Crystals that contain gallium compared by minimum direct gap and effective hole mass

None of the numbers in this table were measured. They are the minimum direct gap and effective hole mass of 11 crystals that contain gallium, computed with r2SCAN in VASP. These calculations start from structures that had already been relaxed, using PBEsol rather than the method applied here. The mean atomic mass in the table is not a result of the calculations. It follows directly from the chemical formula.

| crystal | mean atomic mass (u) | minimum direct gap (eV) | hole mass (mₑ) |
|---|---|---|---|
| ScGaIn2O6 (R3) | 44.03 | 3.2 | 2.07 |
| Sc3Al2GaN6 (Cm) | 28.55 | 3.3 | 1.54 |
| V3Ga3N8 (Pm) | 33.86 | 1.1 | 1.50 |
| ZnAlGaO4 (R3m) | 32.30 | 2.5 | 1.31 |
| Al5GaN6 (P31m) | 24.06 | 4.4 | 0.66 |
| AlGa2BN4 (Pm) | 29.16 | 3.4 | 0.62 |
| Ga3In2P5 (R3m) | 59.37 | 1.2 | 0.26 |
| Al3Ga2As3P2 (Cm) | 50.71 | 2.1 | 0.25 |
| Al3Ga4SbAs6 (I-4m2) | 66.51 | 1.2 | 0.19 |
| AlGaInAs3 (Cm) | 72.72 | 1.1 | 0.16 |
| Ga6As5P (P3m1) | 68.66 | 1.1 | 0.14 |

If we separate the 4 crystals that contain arsenic from the rest, the mean minimum direct gap comes to 1.4 eV for that group and 2.7 eV for the others. Crystals with a higher mean atomic mass tend to have a smaller minimum direct gap. The tendency does not hold everywhere. Compared with V3Ga3N8, Ga3In2P5 has a higher mean atomic mass (59.37 u against 33.86 u) but a larger minimum direct gap (1.2 eV against 1.1 eV).